We report the surface energy and mean nearest-neighbour distance of 10 films with (11-20) faces, calculated at the MACE-MPA-0 level with MACE 0.3.16.

```
crystal         crystal structure    film  surface energy (J/m²)  mean nearest-neighbour distance (Å)
CoCu3(11-20)                 R-3m   3.7 Å                   1.76                                 2.42
TiAl(11-20)               WC type   4.3 Å                   1.56                                 2.68
AlWN2(11-20)                 P3m1   5.9 Å                   1.46                                 1.90
Ga2O3(11-20)                  R-3  10.2 Å                   0.87                                 1.85
AlBSbAs(11-20)                R3m   7.7 Å                   0.55                                 2.19
AlInAsP(11-20)                R3m   8.2 Å                   0.49                                 2.44
Ga2AsN(11-20)                 R3m   5.4 Å                   0.46                                 2.06
Zn4CdS5(11-20)                R3m   7.7 Å                   0.35                                 2.33
CdZnS2(11-20)                 R3m   8.0 Å                   0.31                                 2.37
YCuTeO(11-20)                P3m1   6.0 Å                   0.30                                 2.24
```

We find no clear connection between the surface energy and the mean nearest-neighbour distance in this set. Among these crystals, CoCu3(11-20) has the highest surface energy (1.76 J/m²) and YCuTeO(11-20) the lowest (0.30 J/m²).